The table below lists the mean nearest-neighbour distance and lattice parameter c of 10 crystals of space group Pnma that contain tin, as calculated with SevenNet-l3i5 in SevenNet 0.13.0. No calculation was needed for the mean atomic mass, which was derived from the formula of each crystal.

| crystal | mean nearest-neighbour distance (Å) | c (Å) | mean atomic mass (u) |
|---|---|---|---|
| Sc2SnO5 | 1.981 | 8.3499 | 36.08 |
| Rh2Sn | 2.695 | 8.1967 | 108.18 |
| Al2SnO5 | 1.821 | 7.8057 | 31.58 |
| In2SnO5 | 2.045 | 7.4084 | 53.54 |
| SnSeO5 | 1.740 | 7.0571 | 39.67 |
| PdSn | 2.705 | 6.4290 | 112.56 |
| HfSnO3 | 2.143 | 5.8932 | 69.04 |
| SrSnO3 | 2.180 | 5.7852 | 50.87 |
| CdSnO3 | 2.134 | 5.5586 | 55.82 |
| ZnSnO3 | 2.043 | 5.3788 | 46.42 |

No crystal in the table exceeded Sc2SnO5 in lattice parameter c (8.3499 Å), and none fell below ZnSnO3 (5.3788 Å). No clear relation between the lattice parameter c and the mean atomic mass was apparent in this table.